For 16 crystals that contain nitrogen, density of states near the Fermi level, volume per atom, formation energy and density were calculated with PBEsol using VASP 6.6.1. The results are given below.

\begin{tabular}{lrrrrr}
\hline
crystal & structure & DOS within 0.2 eV of the Fermi level (states/eV per atom) & volume per atom (Å³) & formation energy (eV/atom) & density (g/cm³) \\
\hline
TiN & WC type & 0.682 & 9.56 & -1.6028 & 5.4 \\
AlIn3As2N2 & C2 & 0.045 & 19.33 & -0.2151 & 5.9 \\
VN & P-62m & 0.277 & 9.05 & -1.2234 & 6.0 \\
MgGeBiN & P3m1 & 0.226 & 21.42 & -0.0753 & 6.2 \\
ZrTi2N3 & Immm & 0.401 & 10.21 & -1.9030 & 6.2 \\
NbVN2 & Imm2 & 0.151 & 9.58 & -1.3411 & 7.5 \\
Cr4Sn2CN & P-3m1 & 0.885 & 12.40 & -0.1437 & 7.9 \\
ZrMo3N4 & P-3m1 & 0.380 & 10.30 & -0.8336 & 8.8 \\
Ti2WN3 & Immm & 0.440 & 9.51 & -1.3604 & 9.4 \\
HfTiNbN3 & I4mm & 0.367 & 10.50 & -1.7137 & 9.5 \\
TaNb4N5 & Cm & 0.109 & 10.65 & -1.3756 & 9.7 \\
Zr2Hf2C3N & R-3m & 0.151 & 12.29 & -1.2601 & 10.0 \\
TaNb2CN2 & C2 & 0.436 & 10.83 & -1.0246 & 10.4 \\
Zr2Ta3N5 & I4/mmm & 0.357 & 10.99 & -1.4191 & 12.0 \\
Ta2WCN2 & P3m1 & 0.113 & 10.58 & -0.9180 & 15.3 \\
TaWN2 & P4/mmm & 0.487 & 10.28 & -0.4971 & 15.9 \\
\hline
\end{tabular}

Of all entries, TaWN2 has the highest density, 15.9 g/cm³, and TiN the lowest, 5.4 g/cm³. No clear relation between volume per atom and density is seen in this table. Mean atomic mass (u) divided by volume per atom (Å³), times 1.6605, gives the density in g/cm³. The 3 crystals that contain tungsten have a mean density of 13.5 g/cm³. The others have a mean of 8.1 g/cm³. A close match in volume per atom between ZrMo3N4 and TaWN2 (10.30 Å³, 10.28 Å³) is accompanied by a clear difference in density (8.8 g/cm³, 15.9 g/cm³). These results do not establish that all listed crystals can be made, and some of them exist only on paper.